## Crystals of space group P2/m: calculated density, lattice parameter a and formation energy

For 8 crystals of space group P2/m I computed density, lattice parameter a and formation energy at the vdW-DF-C09 level in SIESTA. The table gives the values.

| crystal | density (g/cm³) | a (Å) | formation energy (eV/atom) |
|---|---|---|---|
| ScAlCu2O4 | 4.8 | 5.27 | -2.35 |
| ScGaCu2O4 | 5.3 | 5.36 | -1.97 |
| ScInCu2O4 | 5.5 | 5.66 | -1.87 |
| HfPtS4 | 7.1 | 5.62 | -1.14 |
| HfPtTe4 | 8.8 | 6.33 | -0.45 |
| NbInP2Br2 | 4.9 | 6.04 | -0.34 |
| NbInP2I2 | 5.5 | 6.15 | -0.25 |
| TaPt2SnTe8 | 8.6 | 5.81 | -0.16 |

Sorting by lattice parameter a shows a tendency: the crystals with a larger lattice parameter a mostly have a higher formation energy. HfPtTe4 and TaPt2SnTe8 are an exception. HfPtTe4 has the larger lattice parameter a (6.33 Å against 5.81 Å). Yet its formation energy is lower, at -0.45 eV/atom against -0.16 eV/atom. The series ScAlCu2O4 -2.35 eV/atom, ScGaCu2O4 -1.97 eV/atom, ScInCu2O4 -1.87 eV/atom shows the formation energy rising at each step down the group. Averaged over the 3 crystals that contain oxygen, the formation energy is -2.06 eV/atom, against -0.47 eV/atom for the remaining ones. The highest formation energy in the table belongs to TaPt2SnTe8 (-0.16 eV/atom), the lowest to ScAlCu2O4 (-2.35 eV/atom). These calculations do not show whether all of these crystals can be made, and some of them exist only on paper.